Listed here are 9 crystals of four elements with their formation energy, band gap and effective hole mass. The values come from calculations with r2SCAN, run in VASP. The column of mean atomic masses is taken from the formulas and not from the calculations.

| crystal | formation energy (eV/atom) | mean atomic mass (u) | band gap (eV) | hole mass (mₑ) |
|---|---|---|---|---|
| ZnCdHgSe3 (Cm) | −0.6018 | 102.55 | 0.56 | 0.1 |
| Y2ScInN4 (P2/m) | −1.5172 | 49.20 | 1.21 | 0.5 |
| MgZn3Cd2O6 (Cm) | −1.6955 | 45.10 | 0.96 | 0.6 |
| LaYSc2O6 (P4/mmm) | −3.5420 | 41.37 | 3.04 | 0.7 |
| CuAgSb2S4 (Pmn2_1) | −0.2849 | 67.90 | 0.96 | 0.8 |
| ZrHf2GeO8 (R3m) | −3.1096 | 54.07 | 2.80 | 1.1 |
| Mg4ZnHgO6 (P-3m1) | −2.2795 | 38.27 | 1.49 | 1.3 |
| KLaHf2O6 (I-42m) | −3.6267 | 63.10 | 4.58 | 1.3 |
| K4MgAsP (R3m) | −0.5096 | 40.94 | 0.81 | 2.2 |

In this set the band gap is largest for KLaHf2O6 (4.58 eV) and smallest for ZnCdHgSe3 (0.56 eV). A larger band gap goes, on the whole, with a lower formation energy. Against the trend, CuAgSb2S4 combines a larger band gap than ZnCdHgSe3 (0.96 eV versus 0.56 eV) with a higher formation energy (−0.2849 eV/atom versus −0.6018 eV/atom). The 5 crystals that contain oxygen have a mean band gap of 2.57 eV. The others average 0.89 eV.